**Maximum lasting d-shell moment and maximum instantaneous d-shell moment of crystals of two elements**

The table lists the maximum lasting d-shell moment and maximum instantaneous d-shell moment of 12 crystals of two elements, calculated with PBEsol+DMFT in w2dynamics. The crystal structures had been relaxed with r2SCAN+D3(BJ) before these calculations. DMFT describes the paramagnet at 600 K. The mean atomic mass followed from the formula and was not part of the calculated results.

| crystal | max. lasting moment of a d shell (μB) | mean atomic mass (u) | max. instantaneous moment of a d shell (μB) |
|---|---|---|---|
| NiSe2 (P6_3mc) | 0.06 | 72.2 | 1.00 |
| TiS3 (P2_1/m) | 0.02 | 36.0 | 1.48 |
| TiSe3 (P2_1/m) | 0.00 | 71.2 | 1.51 |
| TiTe2 (CdI2 type) | 0.13 | 101.0 | 1.55 |
| TiTe3 (P2_1/m) | 0.04 | 107.7 | 1.58 |
| NbSe2 (P6_3/mmc) | 0.28 | 83.6 | 1.71 |
| MoS2 (P6_3/mmc) | 0.00 | 53.4 | 1.72 |
| MoTe2 (P2_1/m) | 0.09 | 117.0 | 1.76 |
| NbTe2 (R3m) | 0.30 | 116.0 | 1.76 |
| VS2 (P6_3/mmc) | 0.48 | 38.4 | 1.81 |
| V2Se (P4/nmm) | 0.26 | 60.3 | 1.90 |
| VTe2 (P6_3/mmc) | 0.80 | 102.0 | 2.01 |

A larger maximum lasting d-shell moment generally went together with a larger maximum instantaneous d-shell moment. NiSe2 was an exception when compared with MoS2. Its maximum lasting d-shell moment was larger, 0.06 μB against 0.00 μB, and yet its maximum instantaneous d-shell moment was smaller, 1.00 μB against 1.72 μB.

VTe2 had the largest maximum instantaneous d-shell moment in the table (2.01 μB), and NiSe2 had the smallest maximum instantaneous d-shell moment (1.00 μB). The mean maximum instantaneous d-shell moment was 1.91 μB for the 3 crystals that contain vanadium, and 1.56 μB for the rest.